The entries in the table are the transverse speed of sound and longitudinal speed of sound of 9 crystals of the CsCl type, computed with PET-OMat-S in UPET 0.3.1.

| crystal | transverse speed of sound (km/s) | longitudinal speed of sound (km/s) |
|---|---|---|
| HfCo | 2.211 | 4.2 |
| CaCd | 1.879 | 3.4 |
| ScCo | 3.082 | 5.7 |
| LaAg | 1.619 | 3.2 |
| RuSi | 3.728 | 6.9 |
| VCr | 2.431 | 6.1 |
| TiCu | 2.412 | 5.2 |
| MnCo | 3.435 | 6.0 |
| NiB | 2.500 | 6.8 |

The longitudinal speed of sound and the transverse speed of sound go roughly hand in hand: a higher longitudinal speed of sound usually comes with a higher transverse speed of sound. VCr and ScCo go against this trend. VCr has the higher longitudinal speed of sound of the two (6.1 km/s against 5.7 km/s), yet its transverse speed of sound, 2.431 km/s, is lower than that of ScCo, 3.082 km/s. The highest transverse speed of sound in the table belongs to RuSi (3.728 km/s), the lowest to LaAg (1.619 km/s).